Crystals of space group Pmm2 compared by volume per atom, formation energy, minimum direct gap and effective electron mass

The 6 crystals of space group Pmm2 in the table below are compared by their volume per atom, formation energy, minimum direct gap and effective electron mass. Every entry is a calculated value, obtained with vdW-DF-cx as implemented in SIESTA.

```
crystal    volume per atom (Å³)  formation energy (eV/atom)  minimum direct gap (eV)  electron mass (mₑ)
Ca3ZnO4                   15.11                       -2.70                     2.21                 0.4
TaPb2SbO6                 16.13                       -1.81                     0.99                 0.5
TaPb2BiO6                 16.87                       -1.83                     1.53                 0.5
TiHgCl2O2                 18.51                       -1.83                     2.03                 0.8
TiCdCl2O2                 18.25                       -2.06                     2.12                 1.0
TiZnCl2O2                 16.82                       -2.16                     2.09                 1.0
```

Crystals with a larger minimum direct gap tend, on the whole, to have a lower formation energy. The trend fails for TiCdCl2O2 against TiZnCl2O2: TiCdCl2O2 leads in minimum direct gap (2.12 eV against 2.09 eV), but its formation energy is higher (-2.06 eV/atom against -2.16 eV/atom). In the series TiZnCl2O2 -2.16 eV/atom, TiCdCl2O2 -2.06 eV/atom, TiHgCl2O2 -1.83 eV/atom, only one element changes, moving down a group of the periodic table, and the formation energy rises at every step. The highest formation energy in the table belongs to TaPb2SbO6 (-1.81 eV/atom), the lowest to Ca3ZnO4 (-2.70 eV/atom).